Volume per atom and density of crystals of space group P6/mmm

The following table summarizes the volume per atom and density of 9 crystals of space group P6/mmm, as calculated with the unnamed plane-wave code at the PBE level. The mean atomic mass was obtained from the formula and not from the calculations.

```
crystal   mean atomic mass (u)  volume per atom (Å³)  density (g/cm³)
CsBe2Se4                  66.7                 32.55             3.40
TaTl                     192.7                 24.47            13.07
Na2Al2O                   23.2                 22.40             1.72
Si3C2                     21.7                 18.12             1.98
Si6Ge                     34.4                 16.70             3.42
V2Br                      60.6                 16.15             6.23
Si5F                      26.6                 14.08             3.13
CsH5                      23.0                 11.39             3.35
B7P                       13.3                 10.69             2.07
```

Among the crystals considered, CsBe2Se4 has the largest volume per atom, at 32.55 Å³, while the smallest volume per atom, 10.69 Å³, is obtained for B7P. Crystals with a larger volume per atom tend to have a higher mean atomic mass as well. A deviation is observed for Na2Al2O compared with V2Br. Its volume per atom is larger (22.40 Å³ against 16.15 Å³), but its mean atomic mass (23.2 u) is lower than that of V2Br (60.6 u).